Computed densities of states near the Fermi level in crystals that contain silicon

In this table you will find 14 crystals that contain silicon. I computed their densities of states near the Fermi level with PBE+SOC, running SIESTA 5.4.2. I should add that the structures themselves were relaxed earlier with PBEsol, not with the method used for these values. One column differs from the others: the mean atomic mass is given by the formula, not by the calculations.

| crystal | structure | mean atomic mass (u) | DOS within 0.2 eV of the Fermi level (states/eV per atom) |
|---|---|---|---|
| SiSn2Pb | R3m | 118.2 | 0.097 |
| Si2C | Imma | 22.7 | 0.162 |
| Si5Ge2C3 | I-4m2 | 32.2 | 0.209 |
| Pd2SiGe | Pmc2_1 | 78.4 | 0.280 |
| Si2Pb3C3 | Pm | 89.2 | 0.292 |
| Si2Sn3C3 | Pm | 56.0 | 0.055 |
| Si2Ge3Sn | P3m1 | 65.5 | 0.028 |
| SiGe | I-4m2 | 50.4 | 0.360 |
| Si2Ge3C3 | Pm | 38.8 | 0.058 |
| Si3Ge2C | Imm2 | 40.3 | 0.081 |
| MgSiAsP | R3m | 39.6 | 0.366 |
| GaSi | I-4m2 | 48.9 | 0.424 |
| SiPb | I-4m2 | 117.6 | 0.459 |
| Si7C | Cm | 26.1 | 0.058 |

In this set, the density of states near the Fermi level and the mean atomic mass appear to vary independently of each other.